For 12 crystals that contain zinc, the minimum optical phonon frequency, formation energy and density were calculated with MACE-MPA-0, using MACE 0.3.16, and the results are collected in the following table. The column of mean atomic mass is obtained from the formula of each crystal rather than from the calculations.

```
crystal                mean atomic mass (u)  min. optical phonon at Γ (cm⁻¹)  formation energy (eV/atom)  density (g/cm³)
ZnAlAu (half-Heusler)                    96                           144.97                     −0.2772              8.6
ZnAlPt (half-Heusler)                    96                           164.73                     −0.6297              9.1
Zn3Tl2TeN2 (P6/mmm)                      95                          −238.23                      0.1204              6.2
Hf4ZnCdO10 (Amm2)                        66                            24.72                     −3.0907              7.6
Zn3HgS4 (P3m1)                           66                            33.49                     −0.6195              5.0
SrZn2AsP (P3m1)                          65                            73.18                     −0.6794              4.9
MgZn2Cd2S5 (R3m)                         54                            29.49                     −0.8424              3.9
Zn3N2 (I4/mmm)                           45                            96.18                      0.2333              6.2
ZnAl2Ni (P2_1/m)                         45                            88.30                     −0.2472              5.2
Ti6ZnAlC2 (P4/mmm)                       40                           109.82                     −0.5574              4.7
Mg2ZnS3 (P3m1)                           35                            64.08                     −1.2053              2.6
ScZn2PN4 (I-4)                           33                           144.33                     −0.7434              4.7
```

No clear relation between the minimum optical phonon frequency and the density is evident in this table. Of the crystals listed, ZnAlPt has the highest minimum optical phonon frequency, at 164.73 cm⁻¹, and Zn3Tl2TeN2 the lowest minimum optical phonon frequency, at −238.23 cm⁻¹. Of the crystals in the table, 4 contain aluminium. Their mean minimum optical phonon frequency is 126.95 cm⁻¹, while that of the remaining crystals is 28.41 cm⁻¹. ZnAlAu and ScZn2PN4 have nearly the same minimum optical phonon frequency, 144.97 cm⁻¹ and 144.33 cm⁻¹, yet clearly different values of density, 8.6 g/cm³ and 4.7 g/cm³. The table follows the common practice of reporting imaginary phonon frequencies as negative values. A structure with one or more of these is not stable in the form considered.